For 10 crystals of space group Pm that contain silicon I ran PET-MAD-S 1.6 calculations in UPET. The table shows the resulting density and volume per atom. The mean atomic mass in the table is taken from the formula and is not a calculation result.

```
crystal,density (g/cm³),volume per atom (Å³),mean atomic mass (u)
ZrTaSiGe,9.202,16.82,93.22
TaSiC2,7.936,12.19,58.26
Hf3Ti5Si8,6.625,15.66,62.47
Ti3IrSi4,6.474,14.37,56.02
HfTiSi2O8,5.933,9.58,34.21
HfTi3Si4,5.863,15.38,54.30
TaSi5Ge4C2,5.392,16.32,52.99
SiGe3Sn2N8,5.292,13.35,42.53
ZnHgSi2B4C2,4.920,13.14,38.94
Si5Sn7,4.774,28.16,80.95
```

I see a tendency for a larger volume per atom to come with a higher mean atomic mass, with a few entries that don't follow it. I'd point to TaSi5Ge4C2 and TaSiC2 as one exception. The volume per atom is 16.32 Å³ for TaSi5Ge4C2 and 12.19 Å³ for TaSiC2, while the mean atomic mass is 52.99 u for TaSi5Ge4C2 and 58.26 u for TaSiC2, so the mean atomic mass of TaSi5Ge4C2 is lower despite its larger volume per atom. I get the largest volume per atom for Si5Sn7, 28.16 Å³, and the smallest volume per atom for HfTiSi2O8, 9.58 Å³.